We report here the birefringence, minimum direct gap and electronic permittivity of 19 crystals of three elements, as calculated at the r2SCAN+D4 level in the unnamed plane-wave code.

```
crystal,"birefringence, extraordinary less ordinary index",minimum direct gap (eV),electronic relative permittivity
SrCu2O2 (I4_1/amd),-0.0708,2.1,5.6
LiInSe2 (I-42d),0.0722,2.1,5.4
AlAgS2 (P6_3/mmc),0.2454,2.2,6.4
LiGaSe2 (I-42d),0.0815,2.8,5.4
LiAlS2 (P6_3/mmc),-0.2758,2.8,4.6
Li4HN (I4_1/a),-0.1345,2.8,4.6
Ca2CdO3 (P-3m1),-0.0329,3.3,4.0
AlAgO2 (R-3m),-0.1106,3.4,5.3
LiAlSe2 (I-42d),0.0419,3.5,4.6
Li3SI (R3),0.0000,4.1,3.9
LaAlO3 (R-3c),-0.0119,4.4,4.4
SrSiO3 (cubic perovskite),0.0000,4.6,3.7
K4Br3Cl (Im-3m),0.0000,5.0,2.7
Rb4Br3Cl (Im-3m),0.0000,5.0,2.7
Ca2MgO3 (P-3m1),-0.0011,5.2,3.5
Cs4Br3Cl (Im-3m),0.0000,5.4,2.8
RbCdF3 (cubic perovskite),0.0000,5.7,2.3
Ca2SiO4 (I4/mmm),0.0064,5.7,3.5
RbMgF3 (cubic perovskite),0.0000,8.5,2.1
```

In general, the minimum direct gap tends to be smaller where the electronic permittivity is higher. The comparison of Ca2SiO4 with K4Br3Cl runs counter to this trend. Although Ca2SiO4 has the higher electronic permittivity of the two (3.5 against 2.7), its minimum direct gap is larger (5.7 eV against 5.0 eV). Averaged over the 3 crystals that contain rubidium, the electronic permittivity is 2.4. For the other crystals the mean is 4.4.